We calculate the work function, surface energy and band gap of 17 films that contain magnesium with PBE, using GPAW, and collect the results below.

<table>
<tr><th>crystal</th><th>crystal structure</th><th>film</th><th>work function (eV)</th><th>surface energy (J/m²)</th><th>band gap (eV)</th></tr>
<tr><td>MgAl2Cu(001)</td><td>Cmcm</td><td>7.1 Å</td><td>3.927</td><td>1.30</td><td>0.00</td></tr>
<tr><td>Ca2LiMg(110)</td><td>Heusler</td><td>5.6 Å</td><td>2.848</td><td>0.50</td><td>0.00</td></tr>
<tr><td>MgW(100)</td><td>Cmmm</td><td>11.8 Å</td><td>3.612</td><td>1.82</td><td>0.00</td></tr>
<tr><td>SrMg(110)</td><td>CsCl type</td><td>8.9 Å</td><td>2.823</td><td>0.50</td><td>0.00</td></tr>
<tr><td>Li2MgCd(110)</td><td>Heusler</td><td>9.5 Å</td><td>3.486</td><td>0.64</td><td>0.00</td></tr>
<tr><td>MgHf2IN3(110)</td><td>P4/mmm</td><td>11.2 Å</td><td>4.777</td><td>0.49</td><td>0.00</td></tr>
<tr><td>MgAlAg2(110)</td><td>Heusler</td><td>4.6 Å</td><td>4.082</td><td>0.73</td><td>0.00</td></tr>
<tr><td>MgCd(110)</td><td>Pmma</td><td>5.5 Å</td><td>4.059</td><td>0.49</td><td>0.00</td></tr>
<tr><td>MgPb(11-20)</td><td>R-3m</td><td>5.3 Å</td><td>3.709</td><td>0.42</td><td>0.00</td></tr>
<tr><td>MgAl2(010)</td><td>Cmmm</td><td>6.3 Å</td><td>3.917</td><td>0.82</td><td>0.00</td></tr>
<tr><td>Ca6MgAu(100)</td><td>C2/m</td><td>5.9 Å</td><td>2.804</td><td>0.56</td><td>0.00</td></tr>
<tr><td>MgB2(11-20)</td><td>P6/mmm</td><td>7.7 Å</td><td>4.410</td><td>2.43</td><td>0.00</td></tr>
<tr><td>Mg5Ge(10-10)</td><td>R32</td><td>9.4 Å</td><td>3.532</td><td>0.53</td><td>0.00</td></tr>
<tr><td>Mg5Au(10-10)</td><td>R32</td><td>9.3 Å</td><td>3.531</td><td>0.66</td><td>0.00</td></tr>
<tr><td>MgPb3(11-20)</td><td>P-6m2</td><td>5.3 Å</td><td>3.880</td><td>0.35</td><td>0.00</td></tr>
<tr><td>MgNiBi(110)</td><td>half-Heusler</td><td>8.9 Å</td><td>4.147</td><td>0.81</td><td>0.00</td></tr>
<tr><td>Mg3Ru2(001)</td><td>P4_132</td><td>7.0 Å</td><td>3.815</td><td>1.38</td><td>0.00</td></tr>
</table>

The surface energy ranges from 0.35 J/m² for MgPb3(11-20) up to 2.43 J/m² for MgB2(11-20). We see no clear trend linking the work function to the surface energy in these data. MgPb3(11-20) and Mg3Ru2(001) agree closely in work function at 3.880 eV and 3.815 eV, but their surface energies of 0.35 J/m² and 1.38 J/m² are clearly apart.